Table of mean nearest-neighbour distance, formation energy and maximum zone-centre phonon frequency without LO shift for crystals that contain tungsten

Below are mean nearest-neighbour distance, formation energy and maximum zone-centre phonon frequency without LO shift of 14 crystals that contain tungsten. We calculated them with UPET 0.3.1 at the PET-OMat-S level. The mean atomic mass is not a calculated result. It follows from the formula.

```
crystal     structure  mean nearest-neighbour distance (Å)  mean atomic mass (u)  formation energy (eV/atom)  max. phonon at Γ, no LO shift (cm⁻¹)
Ta2W            P-3m1                                2.803                 181.9                      -0.055                                154.43
Nb2W2Mo3          R3m                                2.717                 120.2                       0.341                                213.37
Ta4WCN4          P3m1                                2.211                  97.6                      -0.858                                680.03
HfNbW2C3          R3m                                2.173                  96.4                      -0.363                                677.86
V4W4Si3Sn       P-43m                                2.564                  95.2                       0.658                                263.35
ZrTa2W2C5        Imm2                                2.214                  88.1                      -0.355                                632.97
Ta2Nb2WSi5       R-3m                                2.556                  87.2                       0.006                                382.16
TaNbWC3          Imm2                                2.200                  82.3                      -0.308                                650.72
TiCu4W          F-43m                                2.551                  81.0                       0.183                                361.37
Ta2WSi6          C222                                2.564                  79.4                      -0.401                                415.60
CrW2MoN4           Cm                                2.113                  71.5                      -0.397                                639.61
TiAl2W         I4/mmm                                2.755                  71.4                      -0.223                                336.37
HfV2WN4          P3m1                                2.131                  65.0                      -0.985                                640.40
V2CrWN2          P4mm                                2.030                  61.0                      -0.665                                626.45
```

The mean nearest-neighbour distance and the maximum zone-centre phonon frequency without LO shift tend to move in opposite directions. The tendency does not hold for Ta4WCN4 compared with V2CrWN2. Ta4WCN4 has the larger mean nearest-neighbour distance, 2.211 Å against 2.030 Å. Its maximum zone-centre phonon frequency without LO shift of 680.03 cm⁻¹ is still higher than the 626.45 cm⁻¹ of V2CrWN2. Ta4WCN4 has the highest maximum zone-centre phonon frequency without LO shift here (680.03 cm⁻¹). Ta2W has the lowest (154.43 cm⁻¹). The mean maximum zone-centre phonon frequency without LO shift is 660.39 cm⁻¹ for the 4 crystals that contain carbon. It is 403.31 cm⁻¹ for all other entries. Whether each of these crystals can be made is an open question here. These calculations do not answer it. Some have never been made.